**Crystals that contain magnesium: band gaps**

The table below lists the band gaps of 13 crystals that contain magnesium, as calculated with HSE06@PBE in GPAW 26.7.0. Before the calculations, the structures were relaxed with PBE. The mean atomic mass given in the table is derived from the composition rather than from the calculations.

```
crystal	structure	mean atomic mass (u)	band gap (eV)
Mg3ZnS4	Cm	33.32	3.853
Mg3ZnO4	I4/mmm	25.29	4.192
MgMoPb2O6	I4/m	63.06	3.029
MgCd3S4	Amm2	61.22	2.367
Mg2ZnCdTe4	P1	92.10	2.071
Mg6ZnCdSe8	C2/m	59.71	1.330
MgZrO3	Cm	32.71	4.944
Mg3ZnO4	Pmmm	25.29	4.652
Mg2SnO4	Pbam	33.05	4.327
MgGeN2	Pna2_1	31.24	3.853
Mg2CdO3	P-3m1	34.84	3.404
Ca2Mg4Bi3P	Cm	83.53	1.067
Mg2ZrHfO6	P4/mmm	41.43	2.098
```

At the upper end of the range of band gaps stands MgZrO3 with 4.944 eV, and at the lower end Ca2Mg4Bi3P with 1.067 eV. A larger band gap is usually accompanied by a lower mean atomic mass in this table. Not every pair follows the trend. MgZrO3, whose band gap is larger than that of Mg3ZnO4 (I4/mmm) (4.944 eV versus 4.192 eV), has a mean atomic mass of 32.71 u, which is higher than the 25.29 u found for Mg3ZnO4 (I4/mmm). A mean band gap of 3.807 eV is found for the 7 entries that contain oxygen, against 2.424 eV for the rest of the table. With band gaps of 2.071 eV and 2.098 eV, Mg2ZnCdTe4 and Mg2ZrHfO6 are almost alike in this respect, whereas their mean atomic masses, 92.10 u and 41.43 u, are clearly apart.